# Crystals that contain boron: birefringence, volume per atom and band gap

The birefringence, volume per atom and band gap shown here for 13 crystals that contain boron come from r2SCAN calculations run in the unnamed plane-wave code.

| crystal | birefringence, extraordinary less ordinary index | volume per atom (Å³) | band gap (eV) |
|---|---|---|---|
| AlBO3 (R-3c) | −0.073 | 7.91 | 6.855 |
| Al2BN3 (P6_3mc) | −0.033 | 8.98 | 4.951 |
| SiBPN4 (R3) | −0.017 | 11.72 | 4.790 |
| MgSnB2O6 (R-3) | −0.123 | 9.59 | 4.681 |
| NbBO4 (I4_1/amd) | −0.013 | 8.88 | 3.112 |
| LiBS2 (I-42d) | 0.014 | 14.76 | 2.822 |
| Ca4LiB3N6 (Im-3m) | 0.000 | 12.70 | 2.731 |
| BSbO4 (I4_1/amd) | −0.023 | 8.98 | 2.399 |
| LiMg4B3N6 (Im-3m) | 0.000 | 10.38 | 1.935 |
| BP (zinc blende) | 0.000 | 11.67 | 1.412 |
| BAs (zinc blende) | 0.000 | 13.68 | 1.375 |
| Al3BP4 (P-43m) | 0.000 | 18.15 | 1.311 |
| AlB3P4 (P-43m) | 0.000 | 13.85 | 1.191 |

The highest birefringence in the table belongs to LiBS2 (0.014), the lowest to MgSnB2O6 (-0.123). In most cases, the crystals whose birefringence is higher also have a larger volume per atom. Compared with MgSnB2O6, NbBO4 has the higher birefringence (-0.013 against -0.123), yet its volume per atom, at 8.88 Å³ against 9.59 Å³, is smaller. A mean birefringence of -0.058 is found for the 4 crystals that contain oxygen, against -0.004 for the others. As with all such calculations, the results say nothing about whether every crystal here can be made, and some are only on paper.